### Calculated formation energy, density of states near the Fermi level and density for crystals of two elements

This page collects 10 crystals of two elements together with their formation energy, density of states near the Fermi level and density, which we calculated with r2SCAN using VASP.

| crystal | structure | formation energy (eV/atom) | DOS within 0.2 eV of the Fermi level (states/eV per atom) | density (g/cm³) |
|---|---|---|---|---|
| CuIr | CsCl type | 0.2957 | 1.7 | 16.5 |
| AuRh3 | Cmmm | 0.1845 | 1.6 | 14.3 |
| Ag3Bi | Pmm2 | 0.1343 | 0.3 | 10.6 |
| GeSn | Pmna | 0.0699 | 0.1 | 5.5 |
| Cu3Te2 | P4mm | −0.0552 | 0.4 | 7.6 |
| AuPb2 | I4/mcm | −0.0958 | 0.4 | 12.9 |
| YIr5 | P6/mmm | −0.3133 | 1.2 | 16.8 |
| AlP | P6_3/mmc | −0.4266 | 0.1 | 2.5 |
| GaPd2 | P-62m | −0.5992 | 0.4 | 10.6 |
| IrO2 | I4_1/amd | −0.6290 | 0.6 | 10.1 |

As a rule of thumb for this table, a higher density of states near the Fermi level goes along with a higher density, though not in every case. Cu3Te2 and Ag3Bi break the pattern: Cu3Te2 has the higher density of states near the Fermi level of the two (0.4 states/eV per atom versus 0.3 states/eV per atom), and still its density (7.6 g/cm³) is lower than that of Ag3Bi (10.6 g/cm³).